Values of mean nearest-neighbour distance and surface energy calculated for films with (110) faces that contain copper

For 8 films with (110) faces that contain copper, the mean nearest-neighbour distance and surface energy given below were calculated with PBEsol in the unnamed code.

```
crystal,crystal structure,film,mean nearest-neighbour distance (Å),surface energy (J/m²)
CuSe(110),zinc blende,3.8 Å,2.263,0.50
AlNiCu(110),I4mm,8.2 Å,2.412,1.66
AlNiCu2(110),F-43m,4.0 Å,2.420,1.80
Zn2NiCu(110),Pmmm,8.3 Å,2.490,1.46
AlCu8(110),I4/mmm,10.8 Å,2.502,1.85
CuPd(110),CsCl type,18.8 Å,2.556,1.75
ScHfCu2(110),P4/mmm,4.5 Å,2.565,1.65
YCu(110),CsCl type,7.3 Å,2.877,1.24
```

The surface energy and the mean nearest-neighbour distance show no clear relation in this table. At the top of the surface energy scale stands AlCu8(110) with 1.85 J/m², at the bottom CuSe(110) with 0.50 J/m².